Here are 10 crystals of space group I4/mmm with their Fermi velocities. These values come from LAK calculations run in VASP. The crystal structures were relaxed beforehand with PBE, not with the method used for these values. The mean atomic mass is listed for reference. It is fixed by the composition, not computed.

| crystal | mean Fermi velocity (×10⁵ m/s) | mean atomic mass (u) |
|---|---|---|
| Al2Ga | 14.05 | 41.23 |
| Al2In | 13.35 | 56.26 |
| FeNi2 | 4.70 | 57.74 |
| Si2Sn | 12.75 | 58.29 |
| In2Cu | 13.29 | 97.73 |
| WN | 3.46 | 98.92 |
| CuSn2 | 10.08 | 100.32 |
| WGe2 | 4.82 | 109.70 |
| WAs2 | 4.81 | 111.23 |
| Pd2Pt | 2.83 | 135.97 |

The Fermi velocity ranges from 2.83 ×10⁵ m/s for Pd2Pt up to 14.05 ×10⁵ m/s for Al2Ga. As a rough rule, crystals with a higher Fermi velocity here tend to have a lower mean atomic mass, though not in every case.

CuSn2 and FeNi2 go against the trend. The Fermi velocity is higher for CuSn2 (10.08 ×10⁵ m/s versus 4.70 ×10⁵ m/s), but the mean atomic mass of CuSn2 (100.32 u) is higher than that of FeNi2 (57.74 u). A further case is WGe2 against WN. With 4.82 ×10⁵ m/s against 3.46 ×10⁵ m/s, WGe2 has the higher Fermi velocity, but its mean atomic mass is higher: 109.70 u against 98.92 u. Although Al2In and In2Cu nearly match in Fermi velocity (13.35 ×10⁵ m/s, 13.29 ×10⁵ m/s), their mean atomic mass values of 56.26 u and 97.73 u are clearly apart.